Density and lattice parameter a across a set of crystals of space group R-3m that contain phosphorus

For 7 crystals of space group R-3m that contain phosphorus, the table gives density and lattice parameter a as calculated with PBE+D3 in CP2K 2026.2.

| crystal | density (g/cm³) | a (Å) |
|---|---|---|
| Ca2P | 1.8 | 4.221 |
| InP | 4.6 | 4.181 |
| Lu2BiP | 9.9 | 4.056 |
| Sn4P3 | 5.7 | 4.008 |
| Ag2PSe | 7.2 | 3.799 |
| P2Se3 | 4.7 | 3.655 |
| BP | 3.0 | 3.202 |

The density does not follow the lattice parameter a in any clear way across these crystals.